## Films with (100) faces: calculated density of states near the Fermi level and work function

The table lists the density of states near the Fermi level and work function of 11 films with (100) faces, calculated at the r2SCAN level with VASP. The geometries used here were obtained from an earlier relaxation with PBE.

| crystal | crystal structure | film | DOS within 0.2 eV of the Fermi level (states/eV per atom) | work function (eV) |
|---|---|---|---|---|
| ScNi2Si2(100) | I4/mmm | 7.6 Å | 0.6 | 4.506 |
| NiIrSi2(100) | Pmn2_1 | 7.0 Å | 0.5 | 4.942 |
| BaPd2As2(100) | I4/mmm | 9.0 Å | 0.4 | 3.737 |
| V3B2(100) | P4/mbm | 11.5 Å | 0.6 | 4.086 |
| TiW2(100) | C2/m | 7.8 Å | 1.1 | 3.704 |
| Si2GeSnC2(100) | I-4m2 | 5.3 Å | 0.4 | 5.049 |
| FeNi2(100) | I4/mmm | 6.3 Å | 0.8 | 4.218 |
| TiIrSi2(100) | Pmn2_1 | 7.9 Å | 0.5 | 4.761 |
| Al2Cu(100) | C2/m | 6.7 Å | 0.5 | 4.268 |
| La2Sb(100) | I4/mmm | 9.3 Å | 1.3 | 2.813 |
| Ti4CN(100) | Cmmm | 7.1 Å | 0.9 | 3.659 |

Crystals with a larger work function tend to have a lower density of states near the Fermi level. This tendency is not without exceptions. Although ScNi2Si2(100) has the larger work function (4.506 eV against 3.737 eV for BaPd2As2(100)), its density of states near the Fermi level of 0.6 states/eV per atom is higher than that of BaPd2As2(100), 0.4 states/eV per atom. Crystals that contain silicon, 4 in number, show a mean density of states near the Fermi level of 0.5 states/eV per atom, whereas the others show a mean of 0.8 states/eV per atom. BaPd2As2(100) and TiW2(100) are almost identical in work function, with 3.737 eV and 3.704 eV, but differ markedly in density of states near the Fermi level: 0.4 states/eV per atom against 1.1 states/eV per atom.